**Band gap and effective electron mass for crystals that contain aluminium**

Here we look at 9 crystals that contain aluminium. Their band gap and effective electron mass were calculated with LDA, using SIESTA, and are collected in the table. The crystal structures used here had been relaxed beforehand with r2SCAN.

| crystal | structure | band gap (eV) | electron mass (mₑ) |
|---|---|---|---|
| Al3InSe6 | Cm | 0.37 | 0.1 |
| AlGaInP3 | P6_3mc | 0.92 | 0.1 |
| Zn4AlInO7 | P6_3/mmc | 1.44 | 0.2 |
| ScAl3Ga4N8 | Pm | 2.86 | 0.3 |
| Al3InO6 | Cm | 3.14 | 0.4 |
| Al3InS6 | Cm | 1.13 | 0.6 |
| ZrAl2PbO6 | R32 | 2.08 | 1.3 |
| NbAlO4 | Cmc2_1 | 3.01 | 2.4 |
| TaNbAl2O8 | Cm | 3.04 | 2.7 |

The effective electron mass goes up and down along the group: Al3InO6 0.4 mₑ, Al3InS6 0.6 mₑ, Al3InSe6 0.1 mₑ. On the whole, a larger effective electron mass goes with a larger band gap in this table. A case that runs against it is Al3InS6, whose effective electron mass of 0.6 mₑ exceeds the 0.3 mₑ of ScAl3Ga4N8, while its band gap of 1.13 eV is smaller than the value for ScAl3Ga4N8, 2.86 eV. Averaged over the 5 crystals that contain indium, the effective electron mass is 0.3 mₑ, against 1.7 mₑ for the remaining crystals.